### Table of density and lattice parameter a for crystals with the fcc structure

For each of 9 crystals with the fcc structure, the table gives density and lattice parameter a. Values are results of PBE+D3(BJ) calculations carried out with VASP.

| crystal | density (g/cm³) | a (Å) |
|---|---|---|
| W | 18.97 | 4.008 |
| Ta | 16.43 | 4.182 |
| Pd | 12.04 | 3.887 |
| Ag | 10.62 | 4.071 |
| Ni | 9.27 | 3.477 |
| Ti | 4.84 | 4.034 |
| Sc | 3.19 | 4.543 |
| Ca | 1.66 | 5.438 |
| K | 0.94 | 6.517 |

The largest lattice parameter a in the table belongs to K (6.517 Å), the smallest to Ni (3.477 Å). There is a tendency for the lattice parameter a to be smaller in crystals whose density is higher, with some exceptions. The tendency does not hold for Ta compared with Ni. With a higher density (16.43 g/cm³, against 9.27 g/cm³ for Ni), Ta has a larger lattice parameter a, 4.182 Å against 3.477 Å.